## Formation energy, minimum optical phonon frequency and shear modulus for a set of crystals of space group Imm2

Below are 7 crystals of space group Imm2. Their formation energy, minimum optical phonon frequency and shear modulus were calculated using LDA as implemented in the unnamed code. The mean atomic mass column is derived from the formula and is not a result of the runs.

```
crystal      formation energy (eV/atom)  mean atomic mass (u)  min. optical phonon at Γ (cm⁻¹)  shear modulus (GPa)
Si2Ge3C                            0.19                  47.7                             85.0                   74
YSc2In2N5                         -1.26                  47.8                            101.3                  119
Ga2In3As2P3                       -0.25                  72.7                             49.5                   37
TaNbN2                            -1.54                  75.5                            239.7                  249
ZnCd2Te2Se                        -0.42                 104.1                             34.5                   18
Ta2AsP                            -0.83                 116.9                            133.3                  118
ZnHg2Te3                          -0.22                 141.6                             25.0                   18
```

The formation energy ranges from -1.54 eV/atom for TaNbN2 to 0.19 eV/atom for Si2Ge3C. Crystals with a higher formation energy tend to have a lower shear modulus. Not every pair fits. Si2Ge3C has a formation energy of 0.19 eV/atom and ZnCd2Te2Se one of -0.42 eV/atom, yet the shear modulus of Si2Ge3C (74 GPa) is higher than that of ZnCd2Te2Se (18 GPa).